This table gives the band gaps of 10 crystals that contain strontium. The figures were calculated, using HSE06 within the unnamed code. The geometries used here come from an earlier relaxation with PBEsol. The mean atomic mass is simply read off from the formula of each crystal, not obtained from the calculations.

| crystal | structure | mean atomic mass (u) | band gap (eV) |
|---|---|---|---|
| BaSrZrHfO6 | Pmmm | 59.07 | 5.0 |
| Sr2HfTiO6 | I4/m | 49.76 | 4.4 |
| BaSrZn2S2O2 | Amm2 | 56.48 | 3.5 |
| BaSrHfTiO6 | P4/nmm | 54.73 | 3.3 |
| Sr3As2 | R-3c | 82.54 | 1.5 |
| BaSrO2 | R-3m | 64.24 | 0.0 |
| Sr2TiCrO6 | P4/mmm | 37.11 | 0.0 |
| Sr2ZrRuO6 | P4/mmm | 46.35 | 0.0 |
| SrRuSe3 | Imma | 85.12 | 0.0 |
| Ba3SrZr2Nb2O12 | I4mm | 52.99 | 0.0 |

Across the table, the mean atomic mass does not follow the band gap in any clear way. Of the crystals in the table, 3 contain hafnium. Their band gap averages 4.2 eV, against 0.7 eV for the others.